Computed shear modulus, density, bulk modulus and Poisson's ratio for crystals of three elements

Below are 9 crystals of three elements with their shear modulus, density, bulk modulus and Poisson's ratio. We computed them with r2SCAN+rVV10, using the unnamed plane-wave code.

| crystal | structure | shear modulus (GPa) | density (g/cm³) | bulk modulus (GPa) | Poisson's ratio |
|---|---|---|---|---|---|
| WTeSe | P6_3mc | 36.1 | 9.404 | 47 | 0.19 |
| W4Te5S3 | Cm | 32.0 | 8.854 | 44 | 0.21 |
| SnPbTe2 | P4/mmm | 29.2 | 7.310 | 46 | 0.24 |
| GePbSe2 | R3m | 15.6 | 6.587 | 28 | 0.27 |
| CdCoSe2 | P-4m2 | 13.1 | 5.818 | 27 | 0.29 |
| WMo2O9 | Cmmm | 115.4 | 4.851 | 184 | 0.24 |
| Ca2SnO4 | Pbam | 72.6 | 4.836 | 136 | 0.27 |
| AlInS3 | R3c | 42.1 | 4.085 | 94 | 0.30 |
| Y2Si2O7 | C2/m | 61.4 | 4.037 | 149 | 0.32 |

The Poisson's ratio and the density mostly run against each other: a higher Poisson's ratio usually means a lower density. Not all crystals follow this. GePbSe2 has a higher Poisson's ratio than WMo2O9, 0.27 against 0.24. Its density, 6.587 g/cm³, is still higher than the 4.851 g/cm³ of WMo2O9. The 3 crystals that contain tellurium have a mean density of 8.523 g/cm³. For the others, the mean is 5.036 g/cm³. WTeSe has the highest density, at 9.404 g/cm³. Y2Si2O7 has the lowest density, at 4.037 g/cm³.